For 6 crystals of space group R3 the calculated net spin moment per atom and density of states near the Fermi level are given below. The calculations used rSCAN and were run in VASP 6.6.1. These calculations start from structures relaxed earlier with PBEsol. The mean atomic mass needs no calculation, since it follows from the formula of each crystal.

```json
[
  {"crystal": "Fe2RuBiO6", "net moment per atom (μB)": 0.10, "mean atomic mass (u)": 51.8, "DOS within 0.2 eV of the Fermi level (states/eV per atom)": 0.21},
  {"crystal": "NbCr2AlSe6", "net moment per atom (μB)": 0.40, "mean atomic mass (u)": 69.8, "DOS within 0.2 eV of the Fermi level (states/eV per atom)": 0.25},
  {"crystal": "TaCr2AlSe6", "net moment per atom (μB)": 0.41, "mean atomic mass (u)": 78.6, "DOS within 0.2 eV of the Fermi level (states/eV per atom)": 0.29},
  {"crystal": "ScRuBi2O6", "net moment per atom (μB)": 0.10, "mean atomic mass (u)": 66.0, "DOS within 0.2 eV of the Fermi level (states/eV per atom)": 0.36},
  {"crystal": "LaRuBi2O6", "net moment per atom (μB)": 0.10, "mean atomic mass (u)": 75.4, "DOS within 0.2 eV of the Fermi level (states/eV per atom)": 0.37},
  {"crystal": "TiFe2BiO6", "net moment per atom (μB)": 0.00, "mean atomic mass (u)": 46.5, "DOS within 0.2 eV of the Fermi level (states/eV per atom)": 0.70}
]
```

The net spin moment per atom is largest for TaCr2AlSe6, with 0.41 μB, and smallest for TiFe2BiO6, with 0.00 μB. On the whole, the mean atomic mass rises with the net spin moment per atom: where the net spin moment per atom is larger, the mean atomic mass is mostly higher too.

Compare NbCr2AlSe6 and LaRuBi2O6: net spin moment per atom 0.40 μB and 0.10 μB, mean atomic mass 69.8 u and 75.4 u. Here the crystal with the larger net spin moment per atom has the lower mean atomic mass, against the trend. Among the 3 crystals that contain ruthenium, the mean net spin moment per atom is 0.10 μB, compared with 0.27 μB for the remaining ones.